**Table of maximum zone-centre phonon frequency without LO shift and density for crystals of two elements**

The table lists the maximum zone-centre phonon frequency without LO shift and density of 10 crystals of two elements, calculated with PET-OMAD-S in UPET 0.3.1.

\begin{tabular}{lrrr}
\hline
crystal & structure & max. phonon at Γ, no LO shift (cm⁻¹) & density (g/cm³) \\
\hline
ZrH & P4\_2/mmc & 1347.64 & 6.027 \\
KO & P6\_3/mmc & 808.51 & 2.593 \\
Sn3N4 & P31c & 757.19 & 5.784 \\
NbN & rock salt & 442.25 & 8.455 \\
TiAl3 & I4/mmm & 334.12 & 3.429 \\
Mg3Ag13 & P4mm & 229.89 & 9.093 \\
Zn5Ga3 & R-3m & 217.45 & 7.145 \\
Ta3Ge5 & P4/mmm & 206.40 & 11.426 \\
AuPd2 & CdI2 type & 195.56 & 14.776 \\
Hg7Pd & Pmm2 & 184.77 & 13.468 \\
\hline
\end{tabular}

The maximum zone-centre phonon frequency without LO shift tended to be lower where the density was higher, with some exceptions. An exception was ZrH, whose density of 6.027 g/cm³ exceeded the 3.429 g/cm³ of TiAl3, while its maximum zone-centre phonon frequency without LO shift of 1347.64 cm⁻¹ was higher than the 334.12 cm⁻¹ of TiAl3. The maximum zone-centre phonon frequency without LO shift ranged from 184.77 cm⁻¹ for Hg7Pd to 1347.64 cm⁻¹ for ZrH.